# Elastic constant C13 and elastic constant C44 of crystals that contain titanium

The table below lists the elastic constant C13 and elastic constant C44 of 18 crystals that contain titanium, all calculated with PET-OMAD-S in UPET 0.3.1.

| crystal | structure | C13 (GPa) | C44 (GPa) |
|---|---|---|---|
| TiCdP2 | R3m | 2.3 | 9.26 |
| Ti2P4Te | P-6m2 | 17.1 | 2.13 |
| Mg2ZrTiS6 | R3 | 52.4 | 31.60 |
| TiAl7Rh3W | P312 | 81.6 | 55.36 |
| TiTaAl2 | P4/mmm | 89.8 | 117.83 |
| HfTiWC | P-6m2 | 96.0 | 28.28 |
| TiNbC2 | P4/mmm | 106.2 | 125.33 |
| TiTa2Al | P4/mmm | 117.5 | 61.41 |
| ZrTi2Ta2Si5 | R3m | 119.0 | 95.66 |
| Zr3TiH8 | I4/mmm | 126.2 | 24.34 |
| TiNiRuSi2 | I-4m2 | 132.8 | 60.53 |
| Ti2WN3 | I4/mmm | 136.0 | 76.18 |
| HfTi2TaN4 | P3m1 | 141.6 | 117.78 |
| TiMoCN | P3m1 | 167.8 | 124.52 |
| Ti5V2C2N5 | R3m | 182.4 | 195.32 |
| TiPt6Si2 | P-62m | 191.5 | 93.31 |
| ZrTi4Nb3N8 | R3m | 206.2 | 189.23 |
| TiRu5W4 | P4/mmm | 219.9 | 121.01 |

The highest elastic constant C44 in the table belongs to Ti5V2C2N5 (195.32 GPa). The lowest elastic constant C44 belongs to Ti2P4Te (2.13 GPa). On the whole, elastic constant C13 and elastic constant C44 go together here: where the elastic constant C13 is higher, the elastic constant C44 is usually higher too.

Counterexample: TiNiRuSi2, elastic constant C13 132.8 GPa, elastic constant C44 60.53 GPa, against TiTaAl2, elastic constant C13 89.8 GPa, elastic constant C44 117.83 GPa. The elastic constant C13 is higher for TiNiRuSi2, the elastic constant C44 lower. Splitting the table, the 5 entries that contain nitrogen come out at a mean elastic constant C44 of 140.61 GPa, compared with 63.54 GPa for the remainder.